Calculated mean nearest-neighbour distance and band gap for crystals of three elements

This table collects calculated mean nearest-neighbour distance and band gap for 8 crystals of three elements. The method throughout is PBEsol, and the program is GPAW 26.7.0. The mean atomic mass needs no calculation of this kind, since it is fixed by the formula of each crystal.

| crystal | mean atomic mass (u) | mean nearest-neighbour distance (Å) | band gap (eV) |
|---|---|---|---|
| CsAuBr3 (I4/mmm) | 114 | 2.761 | 0.2 |
| Nb6As5P (C2) | 80 | 2.570 | 0.0 |
| BaAg2O2 (I4_1/amd) | 77 | 2.160 | 1.8 |
| Mn3Zn4W (P4/mmm) | 76 | 2.555 | 0.0 |
| CsLiGe2 (Imm2) | 71 | 2.700 | 0.1 |
| Ge7SnC4 (P3m1) | 56 | 2.093 | 0.0 |
| CaLiGa (P-6m2) | 39 | 2.920 | 0.0 |
| Al4AsP3 (P-43m) | 34 | 2.387 | 1.2 |

No clear connection between the band gap and the mean nearest-neighbour distance can be seen in these data.